The table summarizes the band gap and mean nearest-neighbour distance computed for 9 crystals that contain platinum, using the r2SCAN+D3(BJ) method as implemented in VASP.

| crystal | structure | band gap (eV) | mean nearest-neighbour distance (Å) |
|---|---|---|---|
| Pt2SnS6 | P-31m | 1.46 | 2.409 |
| Pt2Sn2SeS7 | Cm | 1.23 | 2.453 |
| Pt3SnS8 | C2/m | 1.19 | 2.403 |
| PtSnSe2S2 | P3m1 | 0.65 | 2.530 |
| Pt2SeS3 | P-3m1 | 0.51 | 2.406 |
| NbPt2Te3Se3 | P3m1 | 0.00 | 2.620 |
| PtWTe4 | P2_1/m | 0.00 | 2.694 |
| Pt4Te7S | P3m1 | 0.00 | 2.616 |
| NbPtSe2S2 | P-6m2 | 0.00 | 2.507 |

A close match in mean nearest-neighbour distance between Pt3SnS8 (2.403 Å) and Pt2SeS3 (2.406 Å) is not reflected in the band gap, which amounts to 1.19 eV and 0.51 eV, respectively. As a general tendency, crystals whose mean nearest-neighbour distance is larger have a smaller band gap. An exception is provided by Pt2SnS6 and Pt3SnS8: Pt2SnS6 has the larger mean nearest-neighbour distance (2.409 Å against 2.403 Å), yet its band gap is larger (1.46 eV against 1.19 eV). When the crystals are divided according to whether they contain tin, mean band gaps of 1.13 eV (for the 4 that do) and 0.10 eV (for the others) are obtained.